## Calculated values for point defects in crystals that contain tantalum: outward shift of the neighbours, defect formation energy and density of states near the Fermi level

Each of the 7 point defects in crystals that contain tantalum in the table has been treated with PBE in Quantum ESPRESSO 7.5, and the outward shift of the neighbours, defect formation energy and density of states near the Fermi level given there are the results of these calculations.

| crystal | crystal structure | defect | mean outward shift of neighbours (Å) | defect formation energy (eV) | DOS within 0.4 eV of the Fermi level (states/eV per atom) |
|---|---|---|---|---|---|
| Ta7Nb | Im-3m | Nb vacancy, cell of 31 atoms | -0.149 | 3.0 | 1.24 |
| Ta6InSn | Pm-3 | In vacancy, cell of 31 atoms | -0.112 | 3.3 | 1.14 |
| Ta5Si3 | P6_3/mcm | Si-on-Ta antisite (8-fold site), cell of 32 atoms | -0.025 | 2.9 | 0.62 |
| Ta4C3 | R3m | Ta vacancy (site 1 of 4), cell of 27 atoms | 0.037 | 3.5 | 0.36 |
| Zr3TaC4 | R-3m | Zr vacancy (site 2 of 2), cell of 31 atoms | 0.087 | 8.7 | 0.29 |
| Ta3B2 | P4/mbm | B vacancy, cell of 29 atoms | 0.105 | 3.3 | 0.37 |
| TaSiC2 | P3m1 | Ta-on-Si antisite (site 1 of 3), cell of 36 atoms | 0.145 | -0.1 | 0.35 |

Broadly speaking, outward shift of the neighbours and density of states near the Fermi level move in opposite directions: the crystals whose outward shift of the neighbours is larger mostly show a lower density of states near the Fermi level. Counter to this trend, the outward shift of the neighbours of the B vacancy in Ta3B2 (0.105 Å) is larger than that of the Ta vacancy in Ta4C3 (0.037 Å), and yet the density of states near the Fermi level of the B vacancy in Ta3B2 (0.37 states/eV per atom) is higher than that of the Ta vacancy in Ta4C3 (0.36 states/eV per atom). The outward shift of the neighbours ranges from -0.149 Å for the Nb vacancy in Ta7Nb to 0.145 Å for the Ta-on-Si antisite in TaSiC2. Each defect is taken as neutral, and its energy is stated for atoms exchanged with the pure elements.